## Memo on lattice parameter c and effective electron mass of crystals of space group I-4 that contain nitrogen

For 7 crystals of space group I-4 that contain nitrogen I calculated the lattice parameter c and effective electron mass with PBE in GPAW. The results are in the table that follows.

| crystal | c (Å) | electron mass (mₑ) |
|---|---|---|
| Ge5SnN8 | 7.05 | 0.16 |
| HfGe5N8 | 7.01 | 0.20 |
| SiGe4SnN8 | 6.97 | 0.20 |
| Si4GePbN8 | 6.92 | 0.36 |
| SiGe5N8 | 6.79 | 0.24 |
| ZrSi4GeN8 | 6.68 | 0.46 |
| SiC5N8 | 5.45 | 0.72 |

Effective electron mass and lattice parameter c broadly move in opposite directions. Most crystals with a larger effective electron mass have a smaller lattice parameter c. I find that Si4GePbN8 and SiGe5N8 break the tendency. Si4GePbN8 has the larger effective electron mass (0.36 mₑ to 0.24 mₑ), while its lattice parameter c, 6.92 Å, is larger than that of SiGe5N8, 6.79 Å. I find the largest lattice parameter c for Ge5SnN8, 7.05 Å, and the smallest lattice parameter c for SiC5N8, 5.45 Å.